# Crystals that contain iodine: elastic constant C12 and shear modulus

For 10 crystals that contain iodine, the elastic constant C12 and shear modulus shown below come from calculations with PBEsol, run in Quantum ESPRESSO 7.5.

```json
[
  {"crystal": "ScCu2IN2 (P-6m2)", "C12 (GPa)": 95.5, "shear modulus (GPa)": 44},
  {"crystal": "CaIF (P4/nmm)", "C12 (GPa)": 11.7, "shear modulus (GPa)": 14},
  {"crystal": "CsSr2AsI2 (P-6m2)", "C12 (GPa)": 17.4, "shear modulus (GPa)": 13},
  {"crystal": "AgI (zinc blende)", "C12 (GPa)": 32.2, "shear modulus (GPa)": 6},
  {"crystal": "SrI2 (fluorite)", "C12 (GPa)": 10.7, "shear modulus (GPa)": 8},
  {"crystal": "SrIF (P6_3/mmc)", "C12 (GPa)": 39.0, "shear modulus (GPa)": 23},
  {"crystal": "K2MgI4 (I4/mmm)", "C12 (GPa)": 5.8, "shear modulus (GPa)": 5},
  {"crystal": "Rb2IBrO6 (R3m)", "C12 (GPa)": 13.6, "shear modulus (GPa)": 15},
  {"crystal": "Cs2IBr (Heusler)", "C12 (GPa)": 7.5, "shear modulus (GPa)": 7},
  {"crystal": "CuI (wurtzite)", "C12 (GPa)": 40.8, "shear modulus (GPa)": 17}
]
```

ScCu2IN2 tops the list for shear modulus with 44 GPa, while K2MgI4 comes last with 5 GPa. By and large, the higher the shear modulus, the higher the elastic constant C12. Not every pair fits. With a shear modulus of 14 GPa, CaIF is ahead of AgI at 6 GPa, but its elastic constant C12 of 11.7 GPa is lower than the 32.2 GPa of AgI.